### Density, mean nearest-neighbour distance and minimum direct gap of crystals of 5 elements

The table lists the density, mean nearest-neighbour distance and minimum direct gap of 7 crystals of 5 elements, as calculated with r2SCAN in VASP. The mean atomic mass is not a calculated result but follows from the formula.

| crystal | structure | density (g/cm³) | mean nearest-neighbour distance (Å) | mean atomic mass (u) | minimum direct gap (eV) |
|---|---|---|---|---|---|
| GaInH6N2F6 | Cm | 3.498 | 1.4707 | 20.79 | 5.61 |
| ScTaSiGeO8 | I-4m2 | 5.802 | 1.7470 | 37.88 | 4.58 |
| BaMgZrHfO6 | I-4 | 6.654 | 2.1610 | 52.73 | 4.52 |
| Mg3ZnSi2Ge2O12 | P1 | 4.182 | 1.7470 | 26.59 | 3.95 |
| MgCdGePbO6 | R3 | 7.349 | 1.9824 | 51.25 | 1.08 |
| CdCuAgSiTe4 | I-4 | 5.751 | 2.6197 | 102.79 | 0.62 |
| CsRbSiI5Br | Imm2 | 4.319 | 2.9225 | 106.76 | 0.57 |

Crystals with a larger mean nearest-neighbour distance tend to have a smaller minimum direct gap. An exception is BaMgZrHfO6: its mean nearest-neighbour distance is larger than that of Mg3ZnSi2Ge2O12 (2.1610 Å against 1.7470 Å), yet its minimum direct gap is larger (4.52 eV against 3.95 eV).